# Density and volume per atom in crystals that contain mercury

The table lists the density and volume per atom of 11 crystals that contain mercury, calculated with PET-OMat-S in UPET. The mean atomic mass given in the table derives from the formula alone.

<table>
<tr><th>crystal</th><th>structure</th><th>density (g/cm³)</th><th>mean atomic mass (u)</th><th>volume per atom (Å³)</th></tr>
<tr><td>Cr6HgGe</td><td>Pm-3</td><td>9.38</td><td>73</td><td>13.0</td></tr>
<tr><td>MgHgO2</td><td>P3m1</td><td>7.09</td><td>64</td><td>15.0</td></tr>
<tr><td>Ba2Ca2Cu3HgO8</td><td>P4/mmm</td><td>5.88</td><td>55</td><td>15.4</td></tr>
<tr><td>ZnFe2HgSb4</td><td>P-3m1</td><td>8.62</td><td>108</td><td>20.8</td></tr>
<tr><td>Ba2CdHgO4</td><td>P4/mmm</td><td>6.22</td><td>81</td><td>21.8</td></tr>
<tr><td>Zn3Hg2S5</td><td>R3m</td><td>5.53</td><td>76</td><td>22.7</td></tr>
<tr><td>InHg</td><td>R-3m</td><td>9.71</td><td>158</td><td>27.0</td></tr>
<tr><td>CdHgSeS</td><td>I-4m2</td><td>6.20</td><td>106</td><td>28.4</td></tr>
<tr><td>Hg4TeSeS2</td><td>Cm</td><td>7.34</td><td>134</td><td>30.3</td></tr>
<tr><td>HgCdSe2</td><td>Pmn2_1</td><td>6.44</td><td>118</td><td>30.4</td></tr>
<tr><td>HgPb5S6</td><td>P-6m2</td><td>6.18</td><td>119</td><td>32.0</td></tr>
</table>

The largest and smallest values of the volume per atom are those of HgPb5S6 (32.0 Å³) and Cr6HgGe (13.0 Å³). The table shows a tendency for the mean atomic mass to rise with the volume per atom.

Contrary to this tendency, the mean atomic mass of HgCdSe2 (118 u) is lower than that of InHg (158 u), even though the volume per atom of HgCdSe2 (30.4 Å³) is larger than that of InHg (27.0 Å³). The mean volume per atom is 29.7 Å³ for the 3 crystals that contain selenium and 21.0 Å³ for the rest. Calculations of this kind do not establish whether all of these crystals can be synthesized, and some of them exist only hypothetically.